### Table of mean nearest-neighbour distance and surface energy for films with (11-20) faces

Each row gives mean nearest-neighbour distance and surface energy for one of 11 films with (11-20) faces. The numbers were calculated with PET-MAD-S 1.6, using UPET.

| crystal | crystal structure | film | mean nearest-neighbour distance (Å) | surface energy (J/m²) |
|---|---|---|---|---|
| CdTe(11-20) | wurtzite | 11.7 Å | 2.80 | 0.247 |
| InAgAu3(11-20) | P3m1 | 9.2 Å | 2.76 | 0.737 |
| CaLiGaAs2(11-20) | P3m1 | 8.3 Å | 2.53 | 0.647 |
| Zn2SeS(11-20) | R3m | 7.8 Å | 2.31 | 0.459 |
| Si3Ge2C(11-20) | P3m1 | 7.3 Å | 2.13 | 0.801 |
| GaIn2AsN2(11-20) | P3m1 | 5.4 Å | 2.10 | 0.580 |
| Mo2N(11-20) | R-3m | 7.2 Å | 2.05 | 3.176 |
| ScAlN2(11-20) | R-3m | 7.6 Å | 2.01 | 3.089 |
| InAlN2(11-20) | P3m1 | 6.7 Å | 1.90 | 1.558 |
| TiSiC2(11-20) | R3m | 9.6 Å | 1.89 | 2.053 |
| Al3GaO6(11-20) | R-3 | 4.9 Å | 1.78 | 1.629 |

Mo2N(11-20) has the highest surface energy here (3.176 J/m²). CdTe(11-20) has the lowest (0.247 J/m²). On the whole, the mean nearest-neighbour distance is smaller in crystals whose surface energy is higher. An example against the trend: Mo2N(11-20) has a surface energy of 3.176 J/m², Al3GaO6(11-20) one of 1.629 J/m². The mean nearest-neighbour distance of Mo2N(11-20) is 2.05 Å, which is larger than 1.78 Å for Al3GaO6(11-20). 4 crystals in the table contain nitrogen. Their mean surface energy is 2.101 J/m², compared with 0.939 J/m² for the remaining ones.